## Density, formation energy, mean nearest-neighbour distance and basal-plane product of resistivity and mean free path for a set of crystals that contain copper

The entries in the table are the density, formation energy, mean nearest-neighbour distance and basal-plane product of resistivity and mean free path of 10 crystals that contain copper, computed with PBEsol in VASP 6.6.1.

```
crystal           density (g/cm³)  formation energy (eV/atom)  mean nearest-neighbour distance (Å)  basal-plane product of resistivity and mean free path (×10⁻¹⁶ Ω m²)
Cu3Ir (I4/mmm)              13.06                      0.1581                                 2.57                                                               10.419
NiCuIrRu (P4mm)             13.91                      0.0621                                 2.53                                                                6.898
NiCu3 (P4/mmm)               9.36                      0.0103                                 2.48                                                                6.574
Nb2CuRu (P4mm)               9.63                     -0.0231                                 2.65                                                               11.496
Cu2Pd (P-3m1)               10.27                     -0.0516                                 2.54                                                                7.018
Ti2Al2Cu (R3m)               4.58                     -0.0590                                 2.69                                                               11.087
Cu3AgPt2 (P3m1)             14.01                     -0.0639                                 2.59                                                                7.311
InNi2Cu (P4/mmm)             9.61                     -0.0891                                 2.60                                                               19.694
AlCu5 (P-62m)                8.11                     -0.1368                                 2.55                                                                8.909
Ti2AlCu (P4mm)               5.21                     -0.2371                                 2.65                                                                9.747
```

The largest basal-plane product of resistivity and mean free path in the table belongs to InNi2Cu (19.694 ×10⁻¹⁶ Ω m²), the smallest to NiCu3 (6.574 ×10⁻¹⁶ Ω m²). As a rule, though not always, a crystal with a larger basal-plane product of resistivity and mean free path also has a larger mean nearest-neighbour distance. InNi2Cu and Ti2Al2Cu go against this trend. InNi2Cu has the larger basal-plane product of resistivity and mean free path of the two (19.694 ×10⁻¹⁶ Ω m² against 11.087 ×10⁻¹⁶ Ω m²), yet its mean nearest-neighbour distance, 2.60 Å, is smaller than that of Ti2Al2Cu, 2.69 Å.